## Table of net spin moment per atom and band gap for crystals of space group C2/m

For 8 crystals of space group C2/m, the net spin moment per atom and band gap were calculated with HSE06 using the unnamed plane-wave code. The results are given in the table below. The values of mean atomic mass were taken from the formulas and were not part of the computed results.

| crystal | mean atomic mass (u) | net moment per atom (μB) | band gap (eV) |
|---|---|---|---|
| Mg2VO3 | 24.59 | 0.000 | 2.77 |
| Co8BC3 | 43.19 | 0.694 | 0.00 |
| Co2As2O7 | 34.52 | 0.545 | 3.63 |
| MgVO2 | 26.81 | 0.000 | 2.85 |
| Mn2As2O7 | 33.79 | 0.909 | 2.87 |
| TaCo5 | 79.27 | 1.405 | 0.00 |
| Fe2Ni4Pt3 | 103.52 | 1.288 | 0.00 |
| FeRu5Sn6 | 106.12 | 0.518 | 0.00 |

- Crystals with a larger band gap generally had a lower mean atomic mass, although the trend was not strict.
- An exception was Co2As2O7, whose band gap of 3.63 eV exceeded the 2.77 eV of Mg2VO3, while its mean atomic mass of 34.52 u was higher than the 24.59 u of Mg2VO3.
- The mean band gap was 3.03 eV among the 4 crystals that contain oxygen and 0.00 eV among those that did not.